Worked example: mean nearest-neighbour distance and band gap for crystals that contain oxygen

The mean nearest-neighbour distance and band gap of 13 crystals that contain oxygen are given below. These values come from calculations with r2SCAN in VASP.

```
crystal             mean nearest-neighbour distance (Å)  band gap (eV)
La2CrNiO6 (Fm-3m)                                2.0749            0.0
BaSr2Nb3O9 (P-3m1)                               2.1909            0.0
HfWSiGeO8 (P-1)                                  1.8456            0.0
ZnCd3O4 (P-43m)                                  2.0671            0.2
LaZnSbO (P4/nmm)                                 2.5628            0.2
CaMnO3 (P6_3/mmc)                                2.0258            1.3
CaHfAl2O6 (P4/mmm)                               1.9590            2.6
HfSnO4 (P4/nbm)                                  2.0305            3.7
ZrHfO4 (P4/mmm)                                  2.1875            3.9
ScAl2InO6 (R3)                                   1.9216            4.1
Ba3Zr2SnO9 (Cmmm)                                2.2531            4.2
Ca2ZrSnO6 (Fm-3m)                                2.1928            4.5
LuAlO3 (R3c)                                     1.9383            6.0
```

Plotting the mean nearest-neighbour distance against the band gap would give a scattered picture. In this table the two show no clear connection. Consider only the 3 crystals that contain aluminium. Their mean band gap comes to 4.2 eV. The remaining crystals give a mean of 1.8 eV.